This table holds calculated surface energy and work function for 13 films with (100) faces that contain nitrogen. The method was PBEsol, and the program was GPAW 26.7.0.

```
crystal,crystal structure,film,surface energy (J/m²),work function (eV)
Zr2Ti2NbN5(100),C2/m,13.4 Å,2.82,3.73
Sc3In2N5(100),C2/m,9.2 Å,2.47,5.18
HfMoN2(100),Pnnm,5.0 Å,2.29,4.18
Nb2CN(100),Imm2,7.4 Å,3.06,4.01
ScInN2(100),C2/m,9.7 Å,2.16,4.05
Sc4InN5(100),C2/m,9.2 Å,3.34,3.52
Ti2CN(100),Pmmn,4.5 Å,3.66,3.78
Sc2InN3(100),C2/m,4.8 Å,2.27,4.08
Ta3NbN4(100),Imm2,7.3 Å,3.40,4.41
ZrHfTi4N6(100),C2/m,13.8 Å,3.00,3.35
RuAsN(100),Pmn2_1,4.2 Å,1.70,4.63
Hf6CN5(100),C2/m,13.5 Å,1.57,2.26
Sc5InN6(100),C2/m,4.8 Å,3.18,3.54
```

Of all entries, Sc3In2N5(100) shows the largest work function, 5.18 eV. At the other end is Hf6CN5(100), with 2.26 eV. Plotted against the surface energy, the work function shows no clear pattern. Split the table by whether the crystals contain hafnium. The 3 that do have a mean work function of 3.26 eV. The others have 4.09 eV.